Table of band gaps for crystals that contain magnesium

Calculated values (SCAN, VASP) of the band gaps for 7 crystals that contain magnesium follow. Before these calculations, each structure was relaxed with LDA. No calculation lies behind the mean atomic mass. The formula fixes it. The list may include crystals that cannot be made. Such calculations do not decide this, and some entries exist only on paper.

```
crystal              mean atomic mass (u)  band gap (eV)
Mg6ZnCdSe8 (Cmmm)                   59.71            0.7
Mg4Se3S (R3m)                       45.77            3.5
Mg2TiSn3O10 (Cm)                    38.29            3.3
Mg2Hg2Te2SeS (Pmm2)                102.00            0.7
ScAlMgO4 (Imma)                     22.89            4.9
MgZn2S3 (Cm)                        41.87            3.1
MgSc2ZnAl2O8 (Imm2)                 25.83            4.6
```

The 3 crystals that contain selenium have a mean band gap of 1.6 eV, the others one of 4.0 eV. The tendency is clear but not strict: a higher mean atomic mass usually means a smaller band gap. An exception: Mg4Se3S, with mean atomic mass 45.77 u, has a band gap of 3.5 eV, while Mg2TiSn3O10, with mean atomic mass 38.29 u, has 3.3 eV. So Mg4Se3S has the higher mean atomic mass, but its band gap is larger.